**Computed values of ionisation energy and minimum direct gap, films that contain lead**

Here you find 9 films that contain lead, each with its ionisation energy and minimum direct gap. These numbers come from LDA calculations run in Quantum ESPRESSO 7.5.

| crystal | crystal structure | film | ionisation energy (eV) | minimum direct gap (eV) |
|---|---|---|---|---|
| WPbO4(001) | I4_1/a | 11.6 Å | 7.133 | 2.77 |
| PbClF(100) | P4/nmm | 8.0 Å | 6.829 | 3.72 |
| ZrPbS3(010) | Pnma | 3.7 Å | 6.357 | 2.08 |
| CsPbBr3(010) | Pnma | 4.5 Å | 6.139 | 3.12 |
| SnPb4Se5(100) | I4/mmm | 4.3 Å | 4.878 | 1.31 |
| PbS(001) | rock salt | 5.9 Å | 4.577 | 1.48 |
| Pb2SeS(110) | P4/mmm | 11.9 Å | 4.571 | 0.88 |
| Pb5SeS4(110) | I4/mmm | 5.9 Å | 4.493 | 1.23 |
| SnPb2TeSe2(110) | I4/mmm | 9.2 Å | 4.270 | 0.22 |

On the whole, a higher ionisation energy tends to come with a larger minimum direct gap. WPbO4(001) and PbClF(100) go against this tendency. With an ionisation energy of 7.133 eV, WPbO4(001) is above PbClF(100) (6.829 eV), while the minimum direct gap of WPbO4(001), 2.77 eV, is smaller than that of PbClF(100), 3.72 eV. Looking at the minimum direct gap column, the values range from 0.22 eV for SnPb2TeSe2(110) up to 3.72 eV for PbClF(100).